Longitudinal speed of sound, Young's modulus, bulk modulus and transverse speed of sound of crystals of space group C2/m that contain nickel

Below are the longitudinal speed of sound, Young's modulus, bulk modulus and transverse speed of sound of 9 crystals of space group C2/m that contain nickel. We calculated them with MACE-MPA-0, using MACE 0.3.16.

```
crystal    longitudinal speed of sound (km/s)  Young's modulus (GPa)  bulk modulus (GPa)  transverse speed of sound (km/s)
Co4Ni                                    6.34                 283.75               211.3                               3.5
Co2NiPt                                  5.32                 263.97               216.0                               2.9
Fe2Ni3                                   5.89                 214.42               182.6                               3.1
FeNi2Pt                                  5.01                 210.11               199.4                               2.6
NiAg2Hg                                  3.12                  58.03                84.1                               1.3
Fe4Ni3                                   5.57                 138.89               186.0                               2.5
Fe2Ni5                                   5.92                 219.89               187.3                               3.1
CoNiMo6B6                                8.27                 455.69               362.6                               4.5
CsYNi4As4                                3.50                  56.24                43.8                               1.9
```

- The Young's modulus ranges from 56.24 GPa for CsYNi4As4 to 455.69 GPa for CoNiMo6B6.
- Compare the transverse speed of sound with the Young's modulus. In most cases the crystal whose transverse speed of sound is higher also has the higher Young's modulus.
- Compare Fe2Ni3 and Co2NiPt. Fe2Ni3 has the higher transverse speed of sound, 3.1 km/s against 2.9 km/s. But its Young's modulus, 214.42 GPa, is lower than the 263.97 GPa of Co2NiPt.
- Take the averages. The 3 crystals that contain cobalt come to 334.47 GPa in Young's modulus, and the rest to 149.60 GPa.